Point defects in crystals that contain bismuth: maximum shift of a host atom and defect formation energy

The maximum shift of a host atom and defect formation energy of 10 point defects in crystals that contain bismuth were calculated with SevenNet-l3i5+D3(BJ) in SevenNet, and the results are collected in the following table.

| crystal | crystal structure | defect | max. shift of a host atom (Å) | defect formation energy (eV) |
|---|---|---|---|---|
| LiBiO2 | Pmm2 | F interstitial, +4.5% biaxial strain in the (100) plane, cell of 33 atoms | 1.9 | −3.8 |
| BiSb3Te3S3 | R3m | Te vacancy (next to 3 Sb), cell of 29 atoms | 0.3 | 0.9 |
| Bi3Sb3Te4Se2 | P3m1 | Sb interstitial, cell of 37 atoms | 2.7 | 1.1 |
| BiSb3Te4Se2 | R3m | Sb-on-Se antisite (6-fold site), cell of 30 atoms | 0.1 | 1.1 |
| BiSbTe2 | P3m1 | Bi vacancy (site 2 of 3), cell of 35 atoms | 0.2 | 1.1 |
| BiSbS3 | C2 | S vacancy (next to 1 Bi and 1 Sb), cell of 29 atoms | 1.4 | 1.2 |
| Bi2Te2Se | R-3m | Bi vacancy, cell of 34 atoms | 0.1 | 1.5 |
| BiSb3Te3Se3 | R3m | Se vacancy (next to 6 Sb), cell of 29 atoms | 0.1 | 1.6 |
| LaSc2BiO6 | R3 | Bi interstitial, cell of 31 atoms | 2.2 | 5.5 |
| BiAsO4 | I4_1/a | Bi vacancy, cell of 23 atoms | 0.2 | 8.1 |

With 8.1 eV, the Bi vacancy in BiAsO4 has the highest defect formation energy of all entries, whereas the defect formation energy of the F interstitial in LiBiO2, −3.8 eV, is the lowest. Maximum shift of a host atom and defect formation energy do not appear to be related in any clear way here. All defects considered are neutral. Their energies are given for exchange of atoms with the pure elements.